**Table of formation energy, volume per atom and maximum atomic spin moment for crystals of space group P6_3/mmc**

The table lists formation energy, volume per atom and maximum atomic spin moment for 11 crystals of space group P6_3/mmc, all calculated with PBEsol in VASP.

```
crystal	formation energy (eV/atom)	volume per atom (Å³)	max. spin moment of an atom (μB)
EuAuSb	-0.90	25.21	6.58
SmCrGe3	-0.45	17.77	5.36
MnSb	0.37	24.72	3.62
MnSbO3	-1.36	12.73	3.60
MnPtGe	-0.28	14.46	3.35
Ti3CrC2	-0.49	11.76	2.17
Cr4AlN3	-0.47	9.65	2.11
Fe3Ge	-0.14	11.48	2.10
Mn3Ge	-0.10	11.50	1.46
Hf4VN3	-1.40	13.17	1.23
NbMn2	-0.20	12.69	0.00
```

At the top of the range sits EuAuSb, with a volume per atom of 25.21 Å³. Cr4AlN3 is at the bottom with 9.65 Å³. There is a general tendency for a larger volume per atom to come with a larger maximum atomic spin moment. An exception is NbMn2 against Cr4AlN3. Its volume per atom is larger (12.69 Å³ against 9.65 Å³), yet its maximum atomic spin moment is smaller (0.00 μB against 2.11 μB). MnSbO3 and NbMn2 have nearly the same volume per atom (12.73 Å³ and 12.69 Å³), but their maximum atomic spin moment differs clearly: 3.60 μB against 0.00 μB. Averaged over the 3 crystals that contain antimony, the volume per atom is 20.89 Å³. The remaining crystals average 12.81 Å³.